Calculated formation energies of crystals that contain niobium

Here we collect the formation energies of 8 crystals that contain niobium. The values come from calculations with PBE, run in Quantum ESPRESSO. The mean atomic mass is not a calculated result. It follows from the formula.

| crystal | structure | mean atomic mass (u) | formation energy (eV/atom) |
|---|---|---|---|
| SrNb3C6 | R3m | 44 | 0.09 |
| Nb2S5 | I4/mmm | 49 | −0.53 |
| TaNb3C4 | Cmmm | 63 | −0.63 |
| Ta2NbCN2 | Cm | 82 | −0.89 |
| HfTaNb4N6 | P3m1 | 68 | −1.19 |
| Hf4NbN5 | I4/mmm | 88 | −1.59 |
| Li5Nb4O8 | F-43m | 31 | −2.05 |
| ZrNbO4 | P4/nbm | 41 | −2.86 |

The formation energy and the mean atomic mass show no clear relation in this table. In this table, the formation energy of SrNb3C6 is the highest, at 0.09 eV/atom. That of ZrNbO4 is the lowest, at −2.86 eV/atom.